Computed surface energy and mean nearest-neighbour distance of films that contain indium

The values of surface energy and mean nearest-neighbour distance below were calculated, not measured. They cover 10 films that contain indium and were obtained with PET-MAD-S 1.6+D3(BJ) in UPET 0.3.1.

| crystal | crystal structure | film | surface energy (J/m²) | mean nearest-neighbour distance (Å) |
|---|---|---|---|---|
| RbInBr4(010) | P2_1/c | 7.2 Å | 0.1 | 2.6865 |
| InCuSe2(110) | I-42d | 4.2 Å | 0.5 | 2.4353 |
| AlInSbAs(11-20) | P3m1 | 13.0 Å | 0.7 | 2.5330 |
| GaIn2As3(100) | Imm2 | 6.3 Å | 0.8 | 2.5103 |
| SrIn2P2(11-20) | P6_3/mmc | 4.1 Å | 0.8 | 2.5775 |
| InBSbP(11-20) | P3m1 | 5.9 Å | 0.8 | 2.1406 |
| Al2Ga2InAs5(11-20) | R3m | 8.2 Å | 0.8 | 2.4474 |
| In5As2P3(11-20) | R3m | 6.3 Å | 0.8 | 2.5538 |
| In3AsP2(010) | Imm2 | 19.2 Å | 0.9 | 2.5477 |
| GaIn5P6(10-10) | P31m | 6.2 Å | 0.9 | 2.4637 |

The mean nearest-neighbour distance ranges from 2.1406 Å for InBSbP(11-20) to 2.6865 Å for RbInBr4(010). Knowing the surface energy of a crystal here says little about its mean nearest-neighbour distance.